This table holds calculated values of the defect formation energy and gap between filled and empty levels for 11 point defects in crystals that contain aluminium, obtained with PBEsol in Quantum ESPRESSO 7.5.

| crystal | crystal structure | defect | defect formation energy (eV) | gap between filled and empty levels (eV) |
|---|---|---|---|---|
| Al3In4As2P5 | R3m | P-on-As antisite (next to 1 Al and 3 In), cell of 42 atoms | -0.216 | 1.0 |
| Al2GaIn3N6 | P31m | Ga-on-Al antisite, cell of 36 atoms | 1.630 | 0.7 |
| Al5As2P3 | R3m | Al-on-As antisite (site 2 of 2), cell of 30 atoms | 3.668 | 0.0 |
| Sc2AlIn2N5 | R3m | In-on-Al antisite, cell of 40 atoms | 2.833 | 0.9 |
| ScAlGa2O6 | Cm | Sc-on-Ga antisite (site 2 of 2), cell of 30 atoms | -4.033 | 3.6 |
| Al4InN5 | R3m | N vacancy (site 1 of 5), cell of 39 atoms | 1.502 | 0.0 |
| AlGaIn2Sb4 | P-4m2 | Al-on-Ga antisite, cell of 32 atoms | -0.052 | 0.1 |
| Al5GaP6 | Pm | Al interstitial, cell of 25 atoms | 3.094 | 0.0 |
| Al6GaInN8 | Pm | N vacancy (site 4 of 8), cell of 31 atoms | 4.165 | 0.0 |
| Al3Ga2BN6 | P31m | Al-on-Ga antisite, cell of 36 atoms | -1.654 | 3.5 |
| AlGaIn2O6 | R3 | Ga vacancy, cell of 39 atoms | 9.167 | 0.0 |

Crystals with a higher defect formation energy tend to have a smaller gap between filled and empty levels, though the relation is not strict. The In-on-Al antisite in Sc2AlIn2N5 and the N vacancy in Al4InN5 go against this tendency: the In-on-Al antisite in Sc2AlIn2N5 has the higher defect formation energy (2.833 eV against 1.502 eV), yet its gap between filled and empty levels is larger (0.9 eV against 0.0 eV). The 7 crystals that contain indium have a mean gap between filled and empty levels of 0.4 eV, the others a mean of 1.8 eV.

All defects here carry no charge. Their energies assume exchange of atoms with the pure elements.